The following table reports calculated values of the formation energy and minimum direct gap for 10 crystals that contain tungsten, obtained at the PBE+D3(BJ) level in GPAW 26.7.0.

| crystal | structure | formation energy (eV/atom) | minimum direct gap (eV) |
|---|---|---|---|
| WSe3 | P4/ncc | -0.02 | 0.40 |
| W2TeSe3 | Pmn2_1 | -0.43 | 0.87 |
| W4Se7S | Cm | -0.61 | 1.20 |
| WSeS | P6_3mc | -0.76 | 1.72 |
| WMo2Se4S2 | Cm | -0.76 | 1.20 |
| WMoSe2S2 | P-3m1 | -0.80 | 1.36 |
| W4Se3S5 | P1 | -0.81 | 1.13 |
| W4TeS7 | Cm | -0.84 | 1.48 |
| W2SeS3 | Pmn2_1 | -0.86 | 1.34 |
| WS2 | R3m | -0.96 | 1.93 |

Taken together, the entries show the minimum direct gap falling as the formation energy grows in most cases, so that a higher formation energy mostly goes with a smaller minimum direct gap. A counterexample is provided by WSeS, whose formation energy is higher than that of W2SeS3 (-0.76 eV/atom against -0.86 eV/atom) while its minimum direct gap is larger (1.72 eV against 1.34 eV). The minimum direct gap spans the range from 0.40 eV for WSe3 to 1.93 eV for WS2.